## The volume per atom and maximum zone-centre phonon frequency without LO shift of crystals of space group R-3

Here we turn to 14 crystals of space group R-3. Their volume per atom and maximum zone-centre phonon frequency without LO shift, as calculated with MACE-MPA-0 in MACE 0.3.16, are listed in the table that follows.

```
crystal    volume per atom (Å³)  max. phonon at Γ, no LO shift (cm⁻¹)
La2CoNiS6                18.758                                 275.9
ZnGeCl6                  23.457                                 300.0
ZnSnCl6                  25.200                                 307.3
FeNi3S8                  14.170                                 387.3
FeNiGe2O6                11.385                                 610.9
Sc2AlRuO6                10.734                                 631.5
La2BeSnO6                12.058                                 635.6
La2ZnSiO6                11.593                                 687.2
TaPb2BiO6                15.619                                 695.0
Li2NbBiO6                11.901                                 710.5
La4Si3O12                11.134                                 799.0
FeNiSi2O6                11.101                                 998.2
FeNiC2O6                  9.688                                1328.2
Li2MgC2O6                 9.576                                1379.6
```

Of the crystals in the table, Li2MgC2O6 has the highest maximum zone-centre phonon frequency without LO shift, 1379.6 cm⁻¹, and La2CoNiS6 the lowest, 275.9 cm⁻¹. The table suggests that the volume per atom generally runs against the maximum zone-centre phonon frequency without LO shift: crystals whose maximum zone-centre phonon frequency without LO shift is higher mostly have a volume per atom that is smaller.

TaPb2BiO6 is one case that doesn't fit. Its maximum zone-centre phonon frequency without LO shift of 695.0 cm⁻¹ is higher than the 610.9 cm⁻¹ of FeNiGe2O6. Its volume per atom of 15.619 Å³ is larger than the 11.385 Å³ of FeNiGe2O6. For the 10 crystals that contain oxygen, the mean maximum zone-centre phonon frequency without LO shift is 847.6 cm⁻¹, and for all the others it is 317.6 cm⁻¹. Consider FeNiC2O6 1328.2 cm⁻¹, FeNiSi2O6 998.2 cm⁻¹, FeNiGe2O6 610.9 cm⁻¹. Here one element moves down its group of the periodic table, and the maximum zone-centre phonon frequency without LO shift drops steadily from one member to the next.